A table of ionisation energy, surface energy, electron affinity and band gap for films that contain oxygen

We start with 8 films that contain oxygen. Their ionisation energy, surface energy, electron affinity and band gap were calculated with LDA in Quantum ESPRESSO 7.5, and the table shows the results.

| crystal | crystal structure | film | ionisation energy (eV) | surface energy (J/m²) | electron affinity (eV) | band gap (eV) |
|---|---|---|---|---|---|---|
| MgZnO2(110) | P4/mmm | 8.4 Å | 4.77 | 1.01 | 3.39 | 1.38 |
| MgGaInO4(11-20) | R3m | 6.6 Å | 6.39 | 1.39 | 4.47 | 1.92 |
| Al2CO(11-20) | P-6m2 | 8.6 Å | 5.35 | 1.46 | 3.03 | 2.32 |
| RbScO2(11-20) | R-3m | 6.4 Å | 4.10 | 0.98 | 1.36 | 2.74 |
| TiO2(110) | I4_1/amd | 5.3 Å | 7.51 | 1.31 | 4.66 | 2.85 |
| GeO2(0001) | P3_221 | 7.5 Å | 8.46 | 1.01 | 5.57 | 2.90 |
| CaMoO4(001) | I4_1/a | 8.3 Å | 7.67 | 0.65 | 4.30 | 3.37 |
| SiO2(110) | rutile | 5.9 Å | 8.39 | 1.32 | 4.13 | 4.26 |

If you sort the table by ionisation energy, you will find that a higher ionisation energy generally means a larger band gap. Not every pair follows this pattern. Compare MgGaInO4(11-20) and RbScO2(11-20): MgGaInO4(11-20) has the higher ionisation energy, 6.39 eV to 4.10 eV, and still its band gap, 1.92 eV, is smaller than the 2.74 eV of RbScO2(11-20). Compare GeO2(0001) and SiO2(110). Their ionisation energy is very similar, 8.46 eV against 8.39 eV, while the band gap is 2.90 eV for GeO2(0001) and 4.26 eV for SiO2(110).